### Computed volume per atom and formation energy for crystals of four elements

This table covers 8 crystals of four elements. Its columns give the volume per atom and formation energy, computed with OFR2 using VASP.

| crystal | structure | volume per atom (Å³) | formation energy (eV/atom) |
|---|---|---|---|
| Ag2HgSiTe4 | I-42m | 30.7 | -0.097 |
| Cu2HgSiTe4 | I-42m | 27.4 | -0.119 |
| MgCd2HgSe4 | I-42m | 27.8 | -0.710 |
| Zr3Al3PdRh2 | P-62m | 17.1 | -0.851 |
| Ti4PdPt3Ge4 | P-43m | 17.3 | -0.862 |
| TiGeN2O | Cc | 15.3 | -1.280 |
| Hf2TiTaN2 | Amm2 | 13.9 | -1.322 |
| Ba2TiSnO6 | Fm-3m | 13.3 | -2.824 |

Ag2HgSiTe4 has the largest volume per atom here, 30.7 Å³. Ba2TiSnO6 has the smallest, 13.3 Å³. The volume per atom and the formation energy tend to move together. A larger volume per atom usually comes with a higher formation energy. There can be exceptions. Compare MgCd2HgSe4 with Cu2HgSiTe4. The volume per atom is 27.8 Å³ for MgCd2HgSe4 and 27.4 Å³ for Cu2HgSiTe4. The formation energy is -0.710 eV/atom for MgCd2HgSe4 and -0.119 eV/atom for Cu2HgSiTe4. So here the trend breaks, since the formation energy of MgCd2HgSe4 is lower.